**Crystals that contain gallium: densities of states near the Fermi level**

For 15 crystals that contain gallium, we calculate the densities of states near the Fermi level with WC, running the calculations in GPAW 26.7.0, and collect the results in the table below. All calculations start from crystal structures that PBE has already relaxed. The mean atomic mass does not come from the calculations. It follows directly from the chemical formula.

```
crystal,mean atomic mass (u),DOS within 0.2 eV of the Fermi level (states/eV per atom)
Mn4AlGaP4 (C2/m),44,0.86
Mn4AlGaC4 (C2/m),36,0.67
Sr2Zr2GaIr4 (C2/m),133,0.59
Mn4AlGaB4 (C2/m),36,0.57
GaInBi2 (P4/mmm),151,0.55
GaIn2SbAs2 (P-3m1),95,0.51
GaSn (NiAs type),94,0.48
GaCuBSe4 (I-4),66,0.44
GaInSbAs3 (P3m1),89,0.18
GaInSbP (P3m1),84,0.17
Ga2InSbP2 (P3m1),73,0.15
Ca2GaAuO4 (P4/mmm),51,0.15
Ga2AsN (P3m1),57,0.14
Ga5Bi3P2 (Imm2),104,0.08
AlGaSbP (R3m),62,0.04
```

In these crystals, the density of states near the Fermi level does not follow the mean atomic mass in any clear way. The 3 crystals that contain manganese have a mean density of states near the Fermi level of 0.70 states/eV per atom, while the others average 0.29 states/eV per atom.